### Computed electron affinity and surface energy relative to the bulk and H2, films that contain germanium

The table lists the electron affinity and surface energy relative to the bulk and H2 of 7 films that contain germanium, calculated with LDA in CP2K.

| crystal | crystal structure | film | electron affinity (eV) | surface energy against bulk and H2 (J/m²) |
|---|---|---|---|---|
| SiGe5(100) | Imm2 | 4.0 Å, H-capped | 2.492 | 0.121 |
| SiGe2Sn(110) | I-42d | 6.3 Å, H-capped | 3.067 | 0.162 |
| SiGe4(100) | C2/m | 5.7 Å, H-capped | 3.077 | 0.162 |
| SiGe(110) | zinc blende | 11.8 Å, H-capped | 3.324 | 0.062 |
| Si2Ge3Sn(010) | Imm2 | 12.0 Å, H-capped | 3.382 | 0.087 |
| Si3Ge(100) | Fmm2 | 9.7 Å, H-capped | 3.523 | 0.065 |
| GeSn(001) | Pmma | 12.3 Å, H-capped | 4.411 | 0.526 |

GeSn(001) has the highest surface energy relative to the bulk and H2 in the table (0.526 J/m²), and SiGe(110) has the lowest surface energy relative to the bulk and H2 (0.062 J/m²). Surface energy relative to the bulk and H2 and electron affinity do not appear to be linked in any clear way here. A mean surface energy relative to the bulk and H2 of 0.258 J/m² holds for the 3 crystals that contain tin. The rest average 0.103 J/m².